### Overview of mean nearest-neighbour distance and density of states near the Fermi level for crystals that contain silicon

For 10 crystals that contain silicon, the table lists mean nearest-neighbour distance and density of states near the Fermi level. These are calculated values, obtained with HSE06 in the unnamed code. I worked out the mean atomic mass from each formula, so it isn't a product of the calculations.

| crystal | structure | mean nearest-neighbour distance (Å) | mean atomic mass (u) | DOS within 0.2 eV of the Fermi level (states/eV per atom) |
|---|---|---|---|---|
| VSiO2 | R-3m | 1.83 | 27.8 | 0.492 |
| TiNb2SiC4 | P3m1 | 1.99 | 38.7 | 0.345 |
| CoNiSi2 | Pmc2_1 | 2.24 | 43.4 | 0.159 |
| SiGe | Iba2 | 2.37 | 50.4 | 0.028 |
| Ti2WSi2 | P4/mbm | 2.46 | 67.1 | 0.281 |
| NbSi2 | Fddd | 2.53 | 49.7 | 0.202 |
| NbMo2Si6 | C222 | 2.54 | 50.4 | 0.220 |
| Ti3MoSi2 | Fmm2 | 2.54 | 49.3 | 0.570 |
| Fe2PtSi | F-43m | 2.56 | 83.7 | 0.188 |
| Ta3WSi2 | Fmm2 | 2.57 | 130.5 | 0.511 |

The mean nearest-neighbour distance does not follow the density of states near the Fermi level in any clear way in this set. The density of states near the Fermi level ranges from 0.028 states/eV per atom for SiGe up to 0.570 states/eV per atom for Ti3MoSi2.